**Calculated gap between filled and empty levels and defect formation energy of point defects in crystals that contain carbon**

The gap between filled and empty levels and defect formation energy of 11 point defects in crystals that contain carbon were calculated with PBE in SIESTA and are listed below.

| crystal | crystal structure | defect | gap between filled and empty levels (eV) | defect formation energy (eV) |
|---|---|---|---|---|
| SiC | P6_3mc | Si vacancy (site 2 of 2), −1.5% biaxial strain in the (0001) plane, cell of 31 atoms | 0.4 | 6.90 |
| HfSiC2 | R3m | Si vacancy, cell of 27 atoms | 0.0 | 6.54 |
| Si2CN4 | Aea2 | N vacancy (3-fold site), cell of 27 atoms | 0.5 | 4.92 |
| Na2CO3 | C2/m | O vacancy (site 1 of 2), cell of 35 atoms | 3.0 | 4.70 |
| Si2SnC3 | P3m1 | C vacancy (site 4 of 6), cell of 35 atoms | 0.0 | 3.84 |
| CaCN2 | R-3m | N-on-C antisite, cell of 32 atoms | 0.0 | 3.25 |
| TiSiC2 | P6_3mc | Si-on-C antisite (next to 3 Si and 1 Ti), cell of 32 atoms | 0.3 | 2.10 |
| Si5GeC4 | I-4 | Ge-on-Si antisite (4-fold site), cell of 40 atoms | 0.9 | 1.21 |
| Ru4Ge3C | R3 | Ru vacancy (site 1 of 2), cell of 31 atoms | 0.0 | 0.73 |
| Si6SnC | P-42m | C vacancy, cell of 31 atoms | 0.0 | 0.47 |
| SiSn3C4 | P-43m | O interstitial, cell of 33 atoms | 1.2 | −0.56 |

Gap between filled and empty levels and defect formation energy appear unrelated in these data. Defects: neutral. Reference for exchanged atoms: the pure elements.